The table lists 9 lead-doped crystals with their maximum atomic spin moment and gap between filled and empty levels, calculated with HSE06 in the unnamed code. Prior to these calculations, all structures had been relaxed with r2SCAN.

<table>
<tr><th>crystal</th><th>crystal structure</th><th>defect</th><th>max. spin moment of an atom (μB)</th><th>gap between filled and empty levels (eV)</th></tr>
<tr><td>Ga2S3</td><td>P6_1</td><td>Pb-doped, cell of 30 atoms</td><td>0.25</td><td>0.705</td></tr>
<tr><td>Na2H6SeSO10</td><td>P1</td><td>Pb-doped, cell of 40 atoms</td><td>0.23</td><td>2.596</td></tr>
<tr><td>AlGaB4N6</td><td>Cm</td><td>Pb-doped, cell of 72 atoms</td><td>0.22</td><td>1.210</td></tr>
<tr><td>Al2O3</td><td>R3m</td><td>Pb-doped, cell of 35 atoms</td><td>0.19</td><td>0.940</td></tr>
<tr><td>La2O3</td><td>P-3m1</td><td>Pb-doped, cell of 45 atoms</td><td>0.17</td><td>1.205</td></tr>
<tr><td>InCd2AgS4</td><td>I-42m</td><td>Pb-doped, cell of 40 atoms</td><td>0.16</td><td>0.414</td></tr>
<tr><td>Zn2AlCuS4</td><td>I-42m</td><td>Pb-doped, cell of 40 atoms</td><td>0.15</td><td>0.593</td></tr>
<tr><td>Al4Ga3P7</td><td>R3m</td><td>Pb-doped, cell of 42 atoms</td><td>0.11</td><td>0.109</td></tr>
<tr><td>Ga2InP3</td><td>I-4m2</td><td>Pb-doped, cell of 30 atoms</td><td>0.10</td><td>0.350</td></tr>
</table>

Pb-doped Na2H6SeSO10 has the largest gap between filled and empty levels (2.596 eV) and Pb-doped Al4Ga3P7 the smallest gap between filled and empty levels (0.109 eV). A tendency is seen for the maximum atomic spin moment to be larger in crystals whose gap between filled and empty levels is larger. An exception is Pb-doped AlGaB4N6: its gap between filled and empty levels is larger than that of Pb-doped Ga2S3 (1.210 eV against 0.705 eV), yet its maximum atomic spin moment is smaller (0.22 μB against 0.25 μB).